# Crystals of space group R3m compared by Debye temperature, formation energy and Young's modulus

The table lists the Debye temperature, formation energy and Young's modulus of 10 crystals of space group R3m, calculated with PET-MAD-S 1.6+D3(BJ) in UPET 0.3.1.

\begin{tabular}{lrrr}
\hline
crystal & elastic Debye temperature (K) & formation energy (eV/atom) & Young's modulus (GPa) \\
\hline
ScInN2 & 411 & -1.03 & 128.72 \\
In6BAs7 & 235 & -0.17 & 64.22 \\
YInN2 & 330 & -0.92 & 99.09 \\
GaInAs2 & 270 & -0.38 & 80.29 \\
Zn2TeSe & 247 & -0.69 & 68.48 \\
Zn4HgSe2S3 & 263 & -0.80 & 70.27 \\
AlIn4As5 & 250 & -0.40 & 70.24 \\
Al4GaSb5 & 263 & -0.22 & 68.39 \\
Al2SbAs & 316 & -0.37 & 81.53 \\
MgCd4Te3Se2 & 168 & -0.72 & 36.24 \\
\hline
\end{tabular}

A higher Debye temperature usually goes together with a higher Young's modulus in this table. Al4GaSb5 has a higher Debye temperature than AlIn4As5 (263 K against 250 K), but its Young's modulus is lower (68.39 GPa against 70.24 GPa). The Young's modulus is highest for ScInN2 (128.72 GPa) and lowest for MgCd4Te3Se2 (36.24 GPa).